In the following table, 9 crystals of space group R-3 are compared by their band gap and maximum atomic spin moment, as calculated with r2SCAN+rVV10 in VASP 6.6.1. The calculations start from structures previously relaxed with PBE. No calculation is involved in the mean atomic mass, which is obtained from the formula of each crystal.

| crystal | mean atomic mass (u) | band gap (eV) | max. spin moment of an atom (μB) |
|---|---|---|---|
| Li2FeOsN6 | 34.40 | 0.000 | 0.00 |
| MgRuO3 | 34.67 | 0.000 | 1.55 |
| MgFeO3 | 25.63 | 0.000 | 1.76 |
| MnSnO3 | 44.33 | 0.726 | 4.53 |
| BaCo2As2O8 | 41.00 | 1.137 | 2.68 |
| MnGeO3 | 35.11 | 1.742 | 4.51 |
| TiMnO3 | 30.16 | 1.850 | 4.43 |
| ZrMnO3 | 38.83 | 2.957 | 4.52 |
| HfMnO3 | 56.29 | 3.296 | 4.53 |

For the series TiMnO3 1.850 eV, ZrMnO3 2.957 eV, HfMnO3 3.296 eV, whose members differ only in one element taken from successive periods of the same group, the band gap increases at every step. Across the table, the maximum atomic spin moment is usually larger where the band gap is larger. Against this tendency, the maximum atomic spin moment of TiMnO3 is smaller than that of MnSnO3, 4.43 μB as opposed to 4.53 μB, even though TiMnO3 has the larger band gap of the two (1.850 eV as opposed to 0.726 eV). The 5 crystals that contain manganese have a mean band gap of 2.114 eV, compared with 0.284 eV for the rest.